**Films that contain zinc: surface energy and mean nearest-neighbour distance**

The table below lists the surface energy and mean nearest-neighbour distance of 9 films that contain zinc, all calculated with PET-OMAD-S in UPET.

```
crystal           crystal structure    film  surface energy (J/m²)  mean nearest-neighbour distance (Å)
Hf4ZnSi(100)                   I422   9.9 Å                    2.3                               2.6755
ZnCu(110)                 CsCl type   6.3 Å                    1.3                               2.4961
ZnSb2O6(100)               P4_2/mnm   7.0 Å                    1.2                               1.9615
Zr4ZnPt(100)                   C2/m  21.7 Å                    2.0                               2.8113
MgZn3SeS3(11-20)                R3m   5.9 Å                    0.5                               2.3002
Mg2ZnO3(010)                   Immm   8.5 Å                    0.9                               2.1002
ZnCdO2(110)                  P4/mmm   9.0 Å                    0.5                               2.1637
Hf2ZnRe(110)                Heusler   6.9 Å                    2.0                               2.7551
Zn3CdO4(11-20)                 P3m1   8.4 Å                    0.8                               1.9478
```

Averaged over the 4 crystals that contain oxygen, the surface energy is 0.8 J/m². For the remaining crystals the average is 1.6 J/m². The mean nearest-neighbour distance and the surface energy broadly move together here. Where the mean nearest-neighbour distance is larger, the surface energy is mostly higher too. Compare MgZn3SeS3(11-20) with ZnSb2O6(100). Although MgZn3SeS3(11-20) has a larger mean nearest-neighbour distance (2.3002 Å versus 1.9615 Å), its surface energy is lower (0.5 J/m² versus 1.2 J/m²).